The following table contains the defect formation energy and maximum shift of a host atom of 15 point defects in crystals that contain tellurium. All values are calculated, using PBE+D3(BJ) in VASP.

```
crystal      crystal structure                                                                  defect  defect formation energy (eV)  max. shift of a host atom (Å)
ZrMoTeS3                  P3m1                                        S interstitial, cell of 25 atoms                          0.57                            1.2
Hf2TeSe3                P2_1/m                                        O interstitial, cell of 25 atoms                         -2.19                            0.8
BiSb3Te6                    Cm                                       Sb interstitial, cell of 31 atoms                          1.50                            0.7
Zr2Te3Se                  P3m1                              Te vacancy (site 1 of 3), cell of 23 atoms                          2.03                            0.6
Al4TeSeS2                 P3m1                              Al vacancy (site 2 of 4), cell of 31 atoms                          2.92                            0.5
InSbTe3                    R3m                                       Sb interstitial, cell of 36 atoms                          1.65                            0.5
Sb4Te5Se                  R-3m                                       Sb interstitial, cell of 31 atoms                          2.32                            0.4
In4Te2SeS                 P3m1                       Te-on-In antisite (site 1 of 4), cell of 32 atoms                          2.10                            0.4
ScSb3Te2Se4                R3m                                       Sb interstitial, cell of 31 atoms                          2.48                            0.4
Sb2TeSeS                   R3m                                            Se vacancy, cell of 34 atoms                          1.77                            0.3
BiSb3Te4Se2                 Cm             Bi-on-Se antisite (next to 1 Bi and 5 Sb), cell of 30 atoms                          1.46                            0.2
Sb2Te2Se                    P1                       Sb-on-Te antisite (site 4 of 4), cell of 30 atoms                          0.49                            0.2
Bi3SbTe4Se2                R3m                              Se vacancy (site 2 of 2), cell of 29 atoms                          1.75                            0.1
BiSbTe2Se                  R3m  Bi vacancy, +2.4% biaxial strain in the (0001) plane, cell of 34 atoms                          2.66                            0.1
BiSb3Te3Se3                R3m                       Bi-on-Sb antisite (site 2 of 3), cell of 30 atoms                         -0.36                            0.1
```

Comparing the maximum shift of a host atom with the defect formation energy across the table reveals no clear pattern. The defect formation energy ranges from -2.19 eV for the O interstitial in Hf2TeSe3 to 2.92 eV for the Al vacancy in Al4TeSeS2.

The energies listed are those of neutral defects, referenced to atoms exchanged with the pure elements.